Density and formation energy of crystals that contain cobalt

Listed here are 9 crystals that contain cobalt together with their density and formation energy. The values were computed with LDA in VASP.

| crystal | density (g/cm³) | formation energy (eV/atom) |
|---|---|---|
| Ti3Co3Si2Ge (P-62m) | 6.611 | -0.8183 |
| Co2NiSi6 (Immm) | 5.137 | -0.5994 |
| CoNi2Si6 (Cmmm) | 5.080 | -0.5532 |
| Al3CoAu (P3m1) | 7.600 | -0.5366 |
| CoNiSn4 (R-3m) | 8.698 | -0.2167 |
| MnFe2Co2 (I4mm) | 9.755 | -0.0461 |
| Mn3CoNi8 (P4/mmm) | 9.355 | -0.0132 |
| CoIr (R-3m) | 17.154 | 0.0356 |
| CoSnPb (Ima2) | 11.544 | 0.0480 |

The data show that a higher density is usually found alongside a higher formation energy. Against the tendency, CoNi2Si6 shows a higher formation energy than Ti3Co3Si2Ge (-0.5532 eV/atom against -0.8183 eV/atom) together with a lower density (5.080 g/cm³ against 6.611 g/cm³). Among these crystals the formation energy is highest for CoSnPb (0.0480 eV/atom) and lowest for Ti3Co3Si2Ge (-0.8183 eV/atom). The mean formation energy is -0.6570 eV/atom among the 3 crystals that contain silicon and -0.1215 eV/atom among the remainder.